# Calculated net spin moment per atom and formation energy of crystals of space group P3m1 that contain carbon

The table lists the net spin moment per atom and formation energy of 7 crystals of space group P3m1 that contain carbon, calculated with rev-vdW-DF2 in VASP.

| crystal | net moment per atom (μB) | formation energy (eV/atom) |
|---|---|---|
| TiSi5SnC5 | 0.02 | -0.09 |
| TiSi3SnC3 | 0.04 | 0.01 |
| TiSi2SnC2 | 0.04 | 0.09 |
| VSi3C4 | 0.06 | -0.10 |
| V4Ge3Sn2C3 | 0.22 | 0.54 |
| V2Si3Sn2C3 | 0.41 | 0.47 |
| VSi2SnC2 | 0.23 | 0.23 |

Crystals with a higher formation energy mostly have a larger net spin moment per atom as well. TiSi3SnC3 departs from this pattern relative to VSi3C4. Its formation energy is higher, 0.01 eV/atom against -0.10 eV/atom, while its net spin moment per atom is smaller, 0.04 μB against 0.06 μB. Splitting the table gives a mean formation energy of 0.29 eV/atom for the 4 crystals that contain vanadium and 0.00 eV/atom for all others.